## Mean nearest-neighbour distance and density of states at the Fermi level of films with (11-20) faces

8 films with (11-20) faces, mean nearest-neighbour distance and density of states at the Fermi level. All values calculated with r2SCAN in the unnamed code.

```
crystal              crystal structure                    film  mean nearest-neighbour distance (Å)  DOS at the Fermi level (states/eV per atom)
Ta2Nb3Si5C10(11-20)                  –  8 Å, Ta at the surface                                1.899                                         0.25
Ti2Nb3Si5C10(11-20)                  –  8 Å, Ti at the surface                                1.897                                         0.41
MgPb(11-20)                       R-3m                   8.9 Å                                3.054                                         0.50
NbSiC2(11-20)                        –  8 Å, Nb at the surface                                1.900                                         0.27
WN(11-20)                      WC type                   5.7 Å                                2.100                                         0.17
Nb3W2Si5C10(11-20)                   –   8 Å, W at the surface                                1.896                                         0.38
ScNbC2(11-20)                     R-3m                   4.8 Å                                2.173                                         0.49
Si9Pb(11-20)                       R3m                   7.9 Å                                2.358                                         0.25
```

MgPb(11-20) has the highest density of states at the Fermi level in the table (0.50 states/eV per atom), WN(11-20) the lowest (0.17 states/eV per atom). In this table, density of states at the Fermi level does not follow mean nearest-neighbour distance in any clear way. Similar mean nearest-neighbour distance, different density of states at the Fermi level: Ta2Nb3Si5C10(11-20) (1.899 Å, 0.25 states/eV per atom) and Ti2Nb3Si5C10(11-20) (1.897 Å, 0.41 states/eV per atom).